# Surface energy, ionisation energy and band gap for a set of films that contain oxygen

Listed here are 8 films that contain oxygen together with their surface energy, ionisation energy and band gap. The calculations used r2SCAN as implemented in the unnamed plane-wave code.

| crystal | crystal structure | film | surface energy (J/m²) | ionisation energy (eV) | band gap (eV) |
|---|---|---|---|---|---|
| KSbO3(10-11) | R-3 | 18.2 Å | 0.73 | 5.02 | 3.21 |
| Ta2O5(100) | Cmmm | 9.7 Å | 0.88 | 6.39 | 2.77 |
| ZrHf3O8(100) | Cmmm | 6.8 Å | 0.96 | 7.74 | 4.56 |
| Li2NbBiO6(11-20) | R-3 | 5.2 Å | 0.98 | 7.05 | 1.70 |
| SrCaTi2O6(100) | I-42m | 8.2 Å | 1.17 | 6.39 | 2.85 |
| SrHfO3(100) | Pnma | 5.8 Å | 1.29 | 5.13 | 3.70 |
| LiAlO2(11-20) | R-3m | 5.6 Å | 2.20 | 6.20 | 4.22 |
| NiMoO4(110) | Cmcm | 9.4 Å | 2.27 | 5.28 | 1.14 |

In this table, surface energy and ionisation energy show no clear relation.